Crystals of space group Pnma: volume per atom and density

Below are the volume per atom and density for 9 crystals of space group Pnma, calculated with PET-MAD-S 1.6+D3(BJ) as implemented in UPET 0.3.1. The mean atomic mass in the table is not a calculated result but follows directly from the formula.

| crystal | mean atomic mass (u) | volume per atom (Å³) | density (g/cm³) |
|---|---|---|---|
| SbSeI | 109 | 31.9 | 5.7 |
| SbSI | 94 | 30.0 | 5.2 |
| SbSCl | 63 | 25.3 | 4.1 |
| LaYO3 | 55 | 15.1 | 6.1 |
| TiPtSi | 90 | 14.5 | 10.3 |
| Te2C | 89 | 33.5 | 4.4 |
| KClO4 | 23 | 14.5 | 2.7 |
| Sr2ZnS3 | 56 | 23.2 | 4.0 |
| BaI2 | 130 | 41.7 | 5.2 |

There is a general tendency for the volume per atom to be larger where the mean atomic mass is higher, with some exceptions. The trend breaks for TiPtSi relative to Sr2ZnS3, where a higher mean atomic mass (90 u rather than 56 u) comes with a volume per atom that is smaller, namely 14.5 Å³ rather than 23.2 Å³. A further case that does not fit is SbSI compared with Te2C: even with the higher mean atomic mass of the two, 94 u against 89 u, SbSI shows a smaller volume per atom of 30.0 Å³, while Te2C sits at 33.5 Å³. Despite a very similar mean atomic mass, 90 u and 89 u, the volume per atom of TiPtSi (14.5 Å³) is clearly different from that of Te2C (33.5 Å³). Taking only the 3 crystals that contain iodine, the average volume per atom is 34.5 Å³, compared with 21.0 Å³ for those that do not.